Below are the calculated gap between filled and empty levels and maximum atomic spin moment of 6 point defects in crystals that contain oxygen. The calculations used SCAN+rVV10 as implemented in VASP. The crystal structures used here had been relaxed beforehand with PBEsol.

```
crystal	crystal structure	defect	gap between filled and empty levels (eV)	max. spin moment of an atom (μB)
Ta2O5	Pmmn	25% Ce	0.00	0.254
BiFeO3	R3c	As-doped, cell of 30 atoms	0.00	3.953
Sr6HfO8	Fm-3m	12.5% Br	0.16	0.025
MgZnO2	I-42d	Mg vacancy, +0.75% biaxial strain in the (001) plane, cell of 31 atoms	0.30	0.391
LaAlO3	R-3c	As-doped, cell of 40 atoms	0.34	0.324
GeO2	P4_12_12	Br-doped, cell of 24 atoms	0.75	0.324
```

Within this set, there is no evident tendency linking maximum atomic spin moment with gap between filled and empty levels.